Listed below are the volume per atom, formation energy and bulk modulus of 8 crystals that contain sulfur. The values were calculated with GPAW at the r2SCAN level.

| crystal | structure | volume per atom (Å³) | formation energy (eV/atom) | bulk modulus (GPa) |
|---|---|---|---|---|
| SnS | rock salt | 24.39 | −0.409 | 58.92 |
| Zn2AlAgS4 | I-42m | 20.34 | −0.955 | 75.93 |
| Al4TeS3 | Pm-3m | 19.45 | −0.386 | 71.42 |
| InTlAg2S4 | I-4 | 25.16 | −0.421 | 56.71 |
| ZnHgSeS | P3m1 | 24.32 | −0.564 | 60.71 |
| HgS | zinc blende | 26.31 | −0.257 | 57.72 |
| MgSnPbS3 | P3m1 | 22.97 | −0.867 | 64.53 |
| Be2GaCuS4 | I-42m | 16.58 | −0.955 | 93.36 |

As a general tendency, crystals whose formation energy is higher have a lower bulk modulus. This tendency is not followed by Al4TeS3 and InTlAg2S4. Although the formation energy of Al4TeS3 is higher (−0.386 eV/atom against −0.421 eV/atom), its bulk modulus of 71.42 GPa is higher than the 56.71 GPa of InTlAg2S4.